**Calculated maximum atomic spin moment and gap between filled and empty levels for point defects in crystals that contain caesium**

This table gathers the maximum atomic spin moment and gap between filled and empty levels of 7 point defects in crystals that contain caesium, all computed at the r2SCAN+rVV10 level with the unnamed plane-wave code. The crystal structures used here had previously been relaxed with r2SCAN.

| crystal | crystal structure | defect | max. spin moment of an atom (μB) | gap between filled and empty levels (eV) |
|---|---|---|---|---|
| CsRbNi2Cl6 | P-6m2 | F interstitial, cell of 31 atoms | 1.588 | 0.1 |
| CsAuBr3 | I4/mmm | Se-doped, cell of 30 atoms | 0.393 | 0.0 |
| Cs2PtCl3F3 | Fmm2 | Cl vacancy (site 2 of 2), cell of 35 atoms | 0.406 | 1.7 |
| Cs2MnTe2 | C2/c | Rb-doped, cell of 30 atoms | 4.351 | 2.5 |
| CsCrS2 | R-3m | Sb-doped, cell of 28 atoms | 2.895 | 0.2 |
| ThCs2Cl6 | P-3m1 | Cs vacancy, cell of 26 atoms | 0.067 | 0.0 |
| CsFeS2 | Immm | N-doped, cell of 32 atoms | 3.296 | 0.2 |

A larger maximum atomic spin moment usually goes along with a larger gap between filled and empty levels, although the pattern is not strict. The trend fails for Sb-doped CsCrS2 against the Cl vacancy in Cs2PtCl3F3: Sb-doped CsCrS2 leads in maximum atomic spin moment (2.895 μB against 0.406 μB), but its gap between filled and empty levels is smaller (0.2 eV against 1.7 eV).